## Screening crystals of space group R-3m that contain copper by entropy at 298 K, minimum optical phonon frequency, mean nearest-neighbour distance and shear modulus

The table below lists the entropy at 298 K, minimum optical phonon frequency, mean nearest-neighbour distance and shear modulus of 13 crystals of space group R-3m that contain copper, calculated with PBEsol in VASP.

| crystal | entropy at 298 K (J/(K·mol of atoms)) | min. optical phonon at Γ (cm⁻¹) | mean nearest-neighbour distance (Å) | shear modulus (GPa) |
|---|---|---|---|---|
| Cu3AgO2 | 31.53 | 80.7 | 1.8867 | 11 |
| K3Cu3As2 | 41.33 | 67.6 | 2.7365 | 13 |
| K3Cu3P2 | 37.47 | 81.1 | 2.6525 | 14 |
| Ba2CuIO2 | 37.15 | 43.9 | 2.3482 | 15 |
| Ba2CuClO2 | 34.35 | 45.6 | 2.2903 | 15 |
| YCuO2 | 24.68 | 121.3 | 1.9217 | 36 |
| InCuO2 | 24.31 | 123.5 | 1.9147 | 37 |
| Al3Cu | 28.68 | 118.5 | 2.6317 | 39 |
| Cu | 31.42 | 100.3 | 2.5178 | 58 |
| GaCuO2 | 20.88 | 130.6 | 1.8820 | 61 |
| CoCuO2 | 17.07 | 140.4 | 1.8534 | 71 |
| NiCu | 28.79 | 136.7 | 2.4720 | 83 |
| CuPt | 36.27 | 114.0 | 2.6363 | 90 |

Of all the crystals in the table, CuPt has the highest shear modulus (90 GPa) and Cu3AgO2 has the lowest shear modulus (11 GPa). In this set, a higher minimum optical phonon frequency generally comes with a higher shear modulus, although the relation is not strict. The trend has exceptions. Cu3AgO2 has a higher minimum optical phonon frequency than Ba2CuIO2 (80.7 cm⁻¹ against 43.9 cm⁻¹), yet its shear modulus, 11 GPa, is lower than that of Ba2CuIO2, 15 GPa.